Using SIESTA and LDA, we determined the mean nearest-neighbour distance and minimum direct gap of 14 crystals that contain potassium. The table summarizes these results. Values of the mean atomic mass were taken from the formula of each crystal rather than from the calculations.

```
crystal,structure,mean nearest-neighbour distance (Å),mean atomic mass (u),minimum direct gap (eV)
KLiBi2O6,R32,2.1463,56.00,0.3
KMgBi,P4/nmm,3.1689,90.79,0.5
KInO2,R-3m,2.2479,46.48,0.8
K2PtC2,P-3m1,2.0798,59.46,1.0
KZnP,P6_3/mmc,2.6637,45.15,1.1
K2PdO2,Immm,2.2275,43.32,1.4
K2TaNbO6,Fm-3m,2.1369,44.80,1.7
KMg2GaS4,I-42m,2.4076,35.71,2.4
KYSe2,R-3m,2.9299,71.49,2.5
KTaO3,Cmmm,2.1111,53.61,2.7
KYS2,R-3m,2.8131,48.03,2.7
K2BrCl,R-3m,3.0933,48.39,4.6
KTaO3,R-3,2.0536,53.61,4.7
K2MgF4,I4/mmm,2.1247,25.50,6.9
```

The minimum direct gap and the mean nearest-neighbour distance did not follow each other in any evident way. Among these crystals, the mean nearest-neighbour distance was largest for KMgBi, with 3.1689 Å, and smallest for KTaO3 (R-3), with 2.0536 Å.